Here you find 9 point defects in crystals that contain tin with their maximum shift of a host atom, outward shift of the neighbours and defect formation energy, all calculated with PET-OMat-S using UPET.

| crystal | crystal structure | defect | max. shift of a host atom (Å) | mean outward shift of neighbours (Å) | defect formation energy (eV) |
|---|---|---|---|---|---|
| Si3Sn | R-3m | Si vacancy (next to 4 Si), cell of 31 atoms | 0.51 | −0.19 | 3.2 |
| CuAuSn2 | P-6m2 | Au vacancy, cell of 31 atoms | 0.10 | −0.09 | 1.0 |
| MnCoNiSn | F-43m | Ni-on-Mn antisite, cell of 32 atoms | 0.02 | 0.00 | 0.5 |
| SnS2 | – | S-on-Sn antisite, sheet, cell of 36 atoms | 0.13 | −0.12 | 3.6 |
| Cu5AgSn2 | Pmm2 | Sn vacancy (site 2 of 2), cell of 31 atoms | 0.14 | −0.09 | 1.5 |
| Ca2GaSn | Amm2 | Ga vacancy, cell of 27 atoms | 0.13 | −0.06 | 1.2 |
| SrSnP | P4/nmm | Sr vacancy, cell of 23 atoms | 0.07 | 0.04 | 4.0 |
| Si5Sn3 | P1 | Si-on-Sn antisite (next to 1 Si and 3 Sn), cell of 32 atoms | 0.20 | −0.19 | 0.2 |
| Ge7Sn3 | R3m | Ge-on-Sn antisite (site 1 of 3), cell of 30 atoms | 0.18 | −0.14 | −0.4 |

I see a tendency for outward shift of the neighbours and maximum shift of a host atom to move in opposite directions, with some exceptions. Not every pair fits. The maximum shift of a host atom of the Sn vacancy in Cu5AgSn2 is larger than that of the S-on-Sn antisite in SnS2 (0.14 Å against 0.13 Å), although the outward shift of the neighbours of the Sn vacancy in Cu5AgSn2 is larger (−0.09 Å against −0.12 Å).